The values in the table are the change in volume per atom and substitution energy of 16 point defects in crystals that contain molybdenum, each calculated with PET-OMat-S+D3(BJ) in UPET 0.3.1.

```
crystal	crystal structure	defect	change in volume (%)	substitution energy (eV)
W3MoSe8	Pmm2	S-doped, cell of 24 atoms	-0.7	-0.584
W2Mo2SeS7	Cm	Cl-doped, cell of 24 atoms	0.1	0.645
MoS2	P6_3/mmc	Cr-doped, cell of 24 atoms	-1.3	0.699
WMoSe4	P-6m2	Cr-doped, cell of 24 atoms	-0.8	0.647
Mo4TeSeS6	Pm	Br-doped, cell of 24 atoms	1.2	0.884
CsMo3S3	P6_3/m	Ti-doped, cell of 28 atoms	0.0	-0.724
MoTeSe	P-6m2	Bi-doped, cell of 24 atoms	0.3	1.069
Mo2Se3S	Pmn2_1	As-doped, cell of 24 atoms	-0.7	1.148
MoSeS	P-6m2	As-doped, cell of 24 atoms	-0.5	1.144
MoSnS4	P-6m2	Cu-doped, cell of 24 atoms	-3.1	1.014
WMo3TeS7	P3m1	Sc-doped, cell of 36 atoms	0.6	-0.595
W3MoSe6S2	P3m1	I-doped, cell of 36 atoms	2.0	1.251
MoSe2	P6_3/mmc	Pd-doped, cell of 24 atoms	0.6	3.117
W2Mo2TeS7	P3m1	Cl-doped, cell of 36 atoms	0.2	0.753
W3MoS8	Pmm2	Fe-doped, cell of 24 atoms	-1.5	2.286
WMo2Se3S3	Cm	Sb-doped, cell of 27 atoms	0.6	1.447
```

Among these crystals, Pd-doped MoSe2 had the highest substitution energy, at 3.117 eV, and Ti-doped CsMo3S3 the lowest, at -0.724 eV. There was no obvious pattern connecting the substitution energy to the change in volume per atom in this set.